Films that contain silicon: surface energy relative to the bulk and H2, minimum direct gap and electron affinity

I ran r2SCAN calculations in GPAW for 9 films that contain silicon. The table gives their surface energy relative to the bulk and H2, minimum direct gap and electron affinity.

```
crystal	crystal structure	film	surface energy against bulk and H2 (J/m²)	minimum direct gap (eV)	electron affinity (eV)
SiSn(001)	Pmma	6.1 Å, H-capped	0.89	1.3	3.94
SiGe5(100)	I-4m2	8.0 Å, H-capped	0.33	1.4	3.16
Si3Sn(010)	Fmm2	14.5 Å, H-capped	0.32	0.9	3.78
SiGe3(100)	C2/m	6.5 Å, H-capped	0.30	1.4	3.46
SiGe2(001)	C2/c	6.5 Å, H-capped	0.23	1.4	3.40
SiGe(110)	zinc blende	3.9 Å, H-capped	0.23	2.4	2.71
Si2Ge3Sn(11-20)	P3m1	8.1 Å, H-capped	0.21	1.4	3.25
Si2Ge(11-20)	P3m1	5.8 Å, H-capped	0.20	1.7	3.15
SiC(11-20)	wurtzite	6.2 Å, H-capped	-0.01	3.9	1.62
```

The electron affinity of SiSn(001) is the largest here, 3.94 eV. The electron affinity of SiC(11-20) is the smallest, 1.62 eV. Crystals with a larger minimum direct gap mostly have a smaller electron affinity. It is a tendency, not a strict rule. Against this, SiSn(001) has a larger minimum direct gap than Si3Sn(010) (1.3 eV against 0.9 eV). Its electron affinity, 3.94 eV, is larger than that of Si3Sn(010), 3.78 eV. 3 crystals in the table contain tin. Their mean electron affinity is 3.66 eV, against 2.92 eV for the others.